The table lists the maximum atomic spin moments of 8 crystals that contain phosphorus, calculated with LAK in VASP 6.6.1. Lattice parameters and atomic positions were fixed at the values from a PBEsol relaxation. The mean atomic mass is taken from the formulas. It is not an output of the calculations.

```
crystal	structure	max. spin moment of an atom (μB)	mean atomic mass (u)
CrGaP	P-62m	1.88	50.9
FePO3	R3m	4.06	27.0
LiMnPO4	P-42_1m	4.52	22.4
MnSnPN	P3m1	3.17	54.7
ErP2	P6/mmm	2.71	76.4
LiMnPO4	I-4	4.50	22.4
LiMnPO4	P-42c	4.50	22.4
V3Al3P8	R3	2.29	34.4
```

Of all entries, LiMnPO4 (P-42_1m) has the largest maximum atomic spin moment, at 4.52 μB, and CrGaP the smallest maximum atomic spin moment, at 1.88 μB. The mean atomic mass is usually lower where the maximum atomic spin moment is larger. Compared with V3Al3P8, MnSnPN has a larger maximum atomic spin moment (3.17 μB versus 2.29 μB) and yet a higher mean atomic mass (54.7 u versus 34.4 u). A further departure occurs for ErP2 and CrGaP: although ErP2 has a larger maximum atomic spin moment (2.71 μB versus 1.88 μB), its mean atomic mass (76.4 u) is higher than that of CrGaP (50.9 u).